**Calculated density of states near the Fermi level and net spin moment per atom of crystals that contain nitrogen**

Listed below are 10 crystals that contain nitrogen together with their density of states near the Fermi level and net spin moment per atom, as calculated with r2SCAN in VASP 6.6.1. The crystal structures had been relaxed beforehand with PBEsol.

```
crystal   structure  DOS within 0.2 eV of the Fermi level (states/eV per atom)  net moment per atom (μB)
Co4N          P-43m                                                       0.90                     1.064
Mn3NiN       P4/mmm                                                       0.76                     1.936
Ni2NF           R3m                                                       0.73                     0.216
Mn3GaN        Pm-3m                                                       0.69                     1.675
Nb4VN5         I4/m                                                       0.45                     0.141
VW4N5          I4/m                                                       0.44                     0.237
Cr2WMoN4       Pmm2                                                       0.43                     0.458
CrWN2          R-3m                                                       0.38                     0.734
MnSnBiN        P3m1                                                       0.36                     1.099
GdN       rock salt                                                       0.03                     3.500
```

The density of states near the Fermi level does not follow the net spin moment per atom in any recognisable way across this set. In this set, no crystal exceeds GdN in net spin moment per atom (3.500 μB), and none falls below Nb4VN5 (0.141 μB).